## Crystals of space group Cm: formation energy, volume per atom and density

Take 8 crystals of space group Cm. Their formation energy, volume per atom and density were worked out with PBE in VASP, and that is what the table shows. Usually PBE puts volumes slightly above the measured values, so densities end up slightly below them.

| crystal | formation energy (eV/atom) | volume per atom (Å³) | density (g/cm³) |
|---|---|---|---|
| Pt2Pb3SeS4 | −0.27 | 23.020 | 8.793 |
| LaLuY2O6 | −3.52 | 14.491 | 6.734 |
| Ge2BiSbTe4Se | −0.12 | 32.268 | 6.092 |
| Ge2Sb2Te5 | −0.07 | 32.174 | 5.888 |
| Ga5Sb2As3 | −0.25 | 26.148 | 5.188 |
| Sc4AlInBN7 | −1.04 | 11.201 | 4.559 |
| Ba3SrBr4O2 | −2.47 | 32.008 | 4.416 |
| Mg6Sb3As | −0.41 | 25.407 | 3.830 |

Of all the crystals here, the density is highest for Pt2Pb3SeS4 (8.793 g/cm³) and lowest for Mg6Sb3As (3.830 g/cm³). In this table the density and the formation energy don't show any clear relation to each other.